Calculations with PET-OMAD-S in UPET supplied the basal-plane thermal expansion coefficient at 300 K, entropy at 298 K and formation energy shown here for 6 crystals of space group P4/mmm.

```json
[
  {"crystal": "NbIr", "basal-plane thermal expansion coefficient at 300 K (×10⁻⁶/K)": 5.2, "entropy at 298 K (J/(K·mol of atoms))": 36.97, "formation energy (eV/atom)": -0.52},
  {"crystal": "HfTa3C4", "basal-plane thermal expansion coefficient at 300 K (×10⁻⁶/K)": 5.5, "entropy at 298 K (J/(K·mol of atoms))": 21.68, "formation energy (eV/atom)": -0.79},
  {"crystal": "ZrHfC2", "basal-plane thermal expansion coefficient at 300 K (×10⁻⁶/K)": 5.5, "entropy at 298 K (J/(K·mol of atoms))": 19.04, "formation energy (eV/atom)": -0.97},
  {"crystal": "NbAlRu2", "basal-plane thermal expansion coefficient at 300 K (×10⁻⁶/K)": 6.0, "entropy at 298 K (J/(K·mol of atoms))": 26.49, "formation energy (eV/atom)": -0.57},
  {"crystal": "TaNbMo2", "basal-plane thermal expansion coefficient at 300 K (×10⁻⁶/K)": 6.9, "entropy at 298 K (J/(K·mol of atoms))": 31.97, "formation energy (eV/atom)": -0.14},
  {"crystal": "VPt", "basal-plane thermal expansion coefficient at 300 K (×10⁻⁶/K)": 7.2, "entropy at 298 K (J/(K·mol of atoms))": 31.20, "formation energy (eV/atom)": -0.58}
]
```

TaNbMo2 has the highest formation energy in the table, at -0.14 eV/atom, and ZrHfC2 the lowest, at -0.97 eV/atom. As a rule, though not always, the entries with a higher formation energy also show a higher entropy at 298 K.

NbAlRu2 and VPt run against this tendency: NbAlRu2 has the higher formation energy of the two (-0.57 eV/atom against -0.58 eV/atom), yet its entropy at 298 K is lower (26.49 J/(K·mol of atoms) against 31.20 J/(K·mol of atoms)). Crystals that contain niobium, 3 in all, reach a mean formation energy of -0.41 eV/atom. The remaining ones come to -0.78 eV/atom.